### Crystals of space group Imm2 that contain phosphorus: calculated formation energy, volume per atom and estimated Vickers hardness

For 11 crystals of space group Imm2 that contain phosphorus, the formation energy, volume per atom and estimated Vickers hardness were calculated with PET-MAD-S 1.6 using UPET 0.3.1, and the results are collected in the table.

```
crystal     formation energy (eV/atom)  volume per atom (Å³)  estimated Vickers hardness (GPa)
Ga3AsPN                        -0.3033                17.656                              8.73
Al5Sb4P                        -0.3207                27.478                              4.66
Al3AsPN                        -0.6912                17.166                              9.07
Al4GaP4N                       -0.6775                18.245                              8.50
Ga5SbAs2P2                     -0.4002                22.848                              6.31
Al2GaP3                        -0.6644                20.437                              7.26
In3As2P                        -0.3773                27.482                              3.88
GaIn4As3P2                     -0.3795                26.188                              4.48
Ga3SbAsP                       -0.3539                23.803                              6.01
In3AsPN                        -0.1513                22.637                              5.07
Al5SbAs2P2                     -0.5579                23.124                              5.94
```

Al3AsPN gave the highest estimated Vickers hardness of all the crystals listed (9.07 GPa), and In3As2P gave the lowest estimated Vickers hardness (3.88 GPa). A higher estimated Vickers hardness tended to go with a smaller volume per atom in this set. Ga3SbAsP did not follow this tendency. Its estimated Vickers hardness was higher than that of In3AsPN (6.01 GPa against 5.07 GPa), yet its volume per atom was larger, at 23.803 Å³ against 22.637 Å³. The estimated Vickers hardness decreased step by step along Al3AsPN 9.07 GPa, Ga3AsPN 8.73 GPa, In3AsPN 5.07 GPa, where only one element changed, going down its group. The 3 crystals that contain indium had a mean estimated Vickers hardness of 4.48 GPa, against 7.06 GPa for the remaining crystals.